The following table gives calculated values of the maximum shift of a host atom, defect formation energy and outward shift of the neighbours for 9 point defects in crystals that contain silicon. All calculations were carried out with MACE-MPA-0 in MACE 0.3.16.

| crystal | crystal structure | defect | max. shift of a host atom (Å) | defect formation energy (eV) | mean outward shift of neighbours (Å) |
|---|---|---|---|---|---|
| Si2Ge3SnN8 | Imm2 | Sn-on-Si antisite, cell of 28 atoms | 0.2 | 3.11 | 0.18 |
| Si3Ge5 | P3m1 | Ge-on-Si antisite (site 3 of 3), cell of 32 atoms | 0.0 | −0.03 | 0.03 |
| ZrTiSi4 | F222 | Zr vacancy, cell of 35 atoms | 0.2 | 3.21 | −0.12 |
| SiGe3Sn2 | P3m1 | Sn vacancy (site 1 of 4), cell of 35 atoms | 0.5 | 1.82 | −0.47 |
| Zr2HfSiO8 | Cmm2 | Hf-on-Zr antisite (site 1 of 2), cell of 24 atoms | 0.0 | −0.60 | −0.02 |
| Si5Ge6Sn | Pm | Ge-on-Si antisite (site 4 of 5), cell of 24 atoms | 0.1 | −0.04 | 0.05 |
| TiSiO4 | C2/m | Ti vacancy, cell of 35 atoms | 1.5 | 10.93 | 0.23 |
| Mg2SiGeN4 | Pc | Si-on-Ge antisite, cell of 32 atoms | 0.1 | −2.37 | −0.10 |
| SiGe3 | P3m1 | Ge vacancy (site 5 of 6), cell of 31 atoms | 0.3 | 1.80 | −0.29 |

In most cases, a crystal with a higher defect formation energy than another also had a larger maximum shift of a host atom. An exception was found in the Ge-on-Si antisite in Si3Ge5 and the Si-on-Ge antisite in Mg2SiGeN4. Although the defect formation energy was higher for the Ge-on-Si antisite in Si3Ge5 (−0.03 eV) than for the Si-on-Ge antisite in Mg2SiGeN4 (−2.37 eV), the maximum shift of a host atom of the Ge-on-Si antisite in Si3Ge5 was smaller: 0.0 Å against 0.1 Å. Similarly, the Zr vacancy in ZrTiSi4 showed a higher defect formation energy than the Sn vacancy in SiGe3Sn2 (3.21 eV and 1.82 eV, respectively) and nevertheless a maximum shift of a host atom that was smaller (0.2 Å and 0.5 Å). Each defect was neutral, and its energy was taken relative to the pure elements with which atoms were exchanged.